### Point defects in crystals that contain nitrogen: maximum shift of a host atom, outward shift of the neighbours and defect formation energy

For 12 point defects in crystals that contain nitrogen, we calculated the maximum shift of a host atom, outward shift of the neighbours and defect formation energy with SevenNet-0 in SevenNet, and the results are collected in the table below.

| crystal | crystal structure | defect | max. shift of a host atom (Å) | mean outward shift of neighbours (Å) | defect formation energy (eV) |
|---|---|---|---|---|---|
| ZrHf2TiN4 | P2/m | Hf-on-Zr antisite, cell of 32 atoms | 0.04 | -0.03 | -0.25 |
| Zr2HfTi3N6 | Cm | Ti vacancy (site 1 of 3), cell of 35 atoms | 0.14 | 0.11 | 3.31 |
| YSc3InN5 | Cm | N vacancy (next to 1 In and 5 Sc), cell of 29 atoms | 0.27 | 0.06 | 3.51 |
| GeSn5N8 | F-43m | N vacancy (next to 1 Ge and 3 Sn), cell of 27 atoms | 0.10 | 0.01 | 0.82 |
| ZrHf3N4 | Cmmm | Zr vacancy, +0.75% biaxial strain in the (001) plane, cell of 31 atoms | 0.06 | 0.04 | 2.12 |
| InAlN2 | P3m1 | N vacancy (next to 3 Al and 1 In), +1.5% biaxial strain in the (0001) plane, cell of 35 atoms | 0.34 | 0.18 | 3.36 |
| ZrHf2CN2 | I4/mmm | C vacancy, cell of 29 atoms | 0.09 | 0.02 | 1.56 |
| AlN | – | N vacancy, sheet, cell of 31 atoms | 0.14 | -0.14 | 2.78 |
| Al2GaInN4 | Cm | Ga-on-In antisite (site 1 of 2), cell of 32 atoms | 0.16 | -0.15 | -1.43 |
| YScInN3 | P3m1 | Y vacancy, cell of 23 atoms | 0.13 | 0.11 | 5.88 |
| Zr5CN4 | C2/m | Zr vacancy (next to 6 N), cell of 29 atoms | 0.16 | 0.14 | 3.19 |
| Al5GaN6 | Cm | Ga-on-Al antisite (site 3 of 5), cell of 36 atoms | 0.06 | 0.05 | 1.82 |

- The N vacancy in InAlN2 shows the largest outward shift of the neighbours in the set, 0.18 Å, and the Ga-on-In antisite in Al2GaInN4 the smallest, -0.15 Å.
- With few exceptions, the defect formation energy is higher where the outward shift of the neighbours is larger.
- Exceptions do occur. The C vacancy in ZrHf2CN2 has a larger outward shift of the neighbours than the N vacancy in AlN (0.02 Å against -0.14 Å), yet its defect formation energy is lower (1.56 eV against 2.78 eV).

Only neutral defects are treated, and their energies correspond to atoms exchanged with the pure elements.